Calculated values of maximum gap near the Fermi level and maximum atomic spin moment for point defects in crystals that contain lithium

Using PBE0 in VASP, we calculated the maximum gap near the Fermi level and maximum atomic spin moment of 9 point defects in crystals that contain lithium, which the table below summarizes. The geometries entering these calculations had been relaxed with r2SCAN.

```
crystal    crystal structure                            defect  max. gap near the Fermi level (eV)  max. spin moment of an atom (μB)
LiBr                wurtzite      Br vacancy, cell of 35 atoms                               3.841                               0.0
LiC                     Immm      Li vacancy, cell of 31 atoms                               4.410                               0.1
LiBiO3                   R3c        Hf-doped, cell of 40 atoms                               1.734                               0.2
LiSiBO4                  I-4        Sn-doped, cell of 35 atoms                               3.924                               0.3
Li5NCl2                 R-3m         C-doped, cell of 32 atoms                               1.460                               0.4
NaLi3S2                Fd-3m  S interstitial, cell of 25 atoms                               2.202                               0.4
LiCl               rock salt        Zn-doped, cell of 54 atoms                               4.176                               0.4
Li2TaNbO6                 R3        Ni-doped, cell of 40 atoms                               4.150                               1.6
Li2MnO3                 C2/m         P-doped, cell of 36 atoms                               2.430                               3.1
```

Of the crystals in the table, the Li vacancy in LiC has the largest maximum gap near the Fermi level (4.410 eV) and C-doped Li5NCl2 the smallest maximum gap near the Fermi level (1.460 eV). Ordering the crystals by maximum gap near the Fermi level does not produce a recognizable trend in the maximum atomic spin moment.